The band gaps of 11 crystals that contain silicon were calculated with SCAN in GPAW 26.7.0 and are tabulated below. All structures are those obtained by prior relaxation with PBEsol. Mean atomic mass is fixed by the formula and needs no calculation.

<table>
<tr><th>crystal</th><th>structure</th><th>band gap (eV)</th><th>mean atomic mass (u)</th></tr>
<tr><td>SiGeO4</td><td>Cmmm</td><td>3.7</td><td>27</td></tr>
<tr><td>MgSiN2</td><td>R3m</td><td>2.1</td><td>20</td></tr>
<tr><td>SiC</td><td>zinc blende</td><td>1.7</td><td>20</td></tr>
<tr><td>SiC</td><td>R-3m</td><td>0.6</td><td>20</td></tr>
<tr><td>Si14GeC</td><td>P-42m</td><td>0.3</td><td>30</td></tr>
<tr><td>Si3Sn</td><td>Fmm2</td><td>0.3</td><td>51</td></tr>
<tr><td>SiGe7</td><td>P3m1</td><td>0.2</td><td>67</td></tr>
<tr><td>NbSi3Ge2C2</td><td>Amm2</td><td>0.0</td><td>43</td></tr>
<tr><td>SiGe2Sn</td><td>P3m1</td><td>0.0</td><td>73</td></tr>
<tr><td>LaIrSi3</td><td>I4mm</td><td>0.0</td><td>83</td></tr>
<tr><td>NiSi</td><td>Pnma</td><td>0.0</td><td>43</td></tr>
</table>

Crystals with a higher mean atomic mass generally have a smaller band gap. SiGe7 departs from this: its mean atomic mass is higher than that of NbSi3Ge2C2 (67 u against 43 u), yet its band gap is larger (0.2 eV against 0.0 eV). The comparison of SiGeO4 with SiC (zinc blende) also runs counter to the tendency. The mean atomic mass of SiGeO4 is higher (27 u against 20 u), while its band gap (3.7 eV) is larger than that of SiC (zinc blende) (1.7 eV).